# Calculated maximum gap near the Fermi level and defect formation energy of point defects in crystals that contain nitrogen

For 9 point defects in crystals that contain nitrogen, the maximum gap near the Fermi level and defect formation energy given here were calculated with PBE, using Quantum ESPRESSO.

| crystal | crystal structure | defect | max. gap near the Fermi level (eV) | defect formation energy (eV) |
|---|---|---|---|---|
| Al3Ga3P5N | Cm | Al-on-Ga antisite (next to 2 N and 2 P), cell of 36 atoms | 0.340 | -0.9 |
| YSc2N3 | C2/m | N vacancy (next to 5 Sc and 1 Y), cell of 23 atoms | 0.350 | 3.2 |
| ScAlIn4N6 | Cm | Cu interstitial, cell of 37 atoms | 0.609 | 2.9 |
| Sc3Al2N5 | R-3m | Al-on-Sc antisite (site 2 of 2), cell of 40 atoms | 0.720 | 1.8 |
| Sc3AlN4 | C2/m | Sc vacancy (site 1 of 2), cell of 31 atoms | 0.836 | 9.0 |
| ScAlGaN3 | P3m1 | Ga-on-Sc antisite, cell of 24 atoms | 1.159 | 3.7 |
| BC2N | Pmm2 | B-on-C antisite (next to 2 C and 2 N), cell of 32 atoms | 1.784 | -1.1 |
| Si3Ge3N8 | Cc | Si vacancy (site 1 of 3), cell of 27 atoms | 2.207 | 11.2 |
| Ge2SiN4 | P2_1/m | Si-on-Ge antisite (site 2 of 2), cell of 28 atoms | 2.713 | -2.4 |

At the upper end of the defect formation energy values stands the Si vacancy in Si3Ge3N8, with 11.2 eV. At the lower end stands the Si-on-Ge antisite in Ge2SiN4, with -2.4 eV. No consistent relation between the defect formation energy and the maximum gap near the Fermi level can be seen in these data.

The energies listed apply to neutral defects, where atoms are exchanged with the pure elements.